Density, effective electron mass and volume per atom of crystals of space group P4/mmm from calculation

The following table gives the density, effective electron mass and volume per atom for 12 crystals of space group P4/mmm. These values come from r2SCAN calculations carried out in VASP. The mean atomic mass follows from the formula alone and does not depend on the calculations.

| crystal | density (g/cm³) | electron mass (mₑ) | mean atomic mass (u) | volume per atom (Å³) |
|---|---|---|---|---|
| RbNaH2 | 2.14 | 0.501 | 28 | 21.44 |
| NaMg4As2P | 2.66 | 0.395 | 38 | 23.50 |
| BaSrTi2O6 | 5.59 | 0.620 | 42 | 12.38 |
| CsScNb2O7 | 4.78 | 0.508 | 43 | 15.03 |
| Sr2ZrSnO6 | 5.75 | 0.334 | 48 | 13.88 |
| Zr3HfO8 | 7.36 | 0.884 | 48 | 10.91 |
| SrCaPCl | 2.97 | 0.253 | 49 | 27.17 |
| KYHf2O6 | 7.23 | 0.533 | 58 | 13.35 |
| BaCaSn4Pb2O12 | 7.69 | 0.258 | 63 | 13.59 |
| TiSnPb2O6 | 8.70 | 0.304 | 68 | 12.93 |
| CsPbICl2 | 4.32 | 0.195 | 108 | 41.34 |
| CsSnI2Br | 4.28 | 0.088 | 117 | 45.47 |

CsSnI2Br has the largest volume per atom in the table, and Zr3HfO8 has the smallest volume per atom. Crystals with a larger effective electron mass tend to have a smaller volume per atom. CsScNb2O7 departs from this trend. Its effective electron mass is larger than that of TiSnPb2O6 (0.508 mₑ against 0.304 mₑ), yet its volume per atom is larger (15.03 Å³ against 12.93 Å³). Averaged over the 7 crystals that contain oxygen, the volume per atom is 13.15 Å³, against 31.78 Å³ for the other crystals.